Table of effective hole mass, ionisation energy, electron affinity and mean nearest-neighbour distance for single layers that contain phosphorus

Below are 6 single layers that contain phosphorus with their effective hole mass, ionisation energy, electron affinity and mean nearest-neighbour distance. All values were calculated with r2SCAN+D3(BJ) using VASP 6.6.1.

```
crystal	hole mass (mₑ)	ionisation energy (eV)	electron affinity (eV)	mean nearest-neighbour distance (Å)
ZnPS3	0.495	6.316	3.5	2.13
AgSbP2Se6	0.998	5.595	4.0	2.33
SbPO4	1.346	6.980	2.0	1.61
GeP	1.387	5.908	3.9	2.33
SiP	1.711	6.039	3.9	2.26
SiP2	1.765	5.876	4.1	2.24
```

Mean nearest-neighbour distance and ionisation energy tend to move in opposite directions in this table. GeP goes against this: its mean nearest-neighbour distance is larger than that of SiP2 (2.33 Å against 2.24 Å), yet its ionisation energy is higher (5.908 eV against 5.876 eV).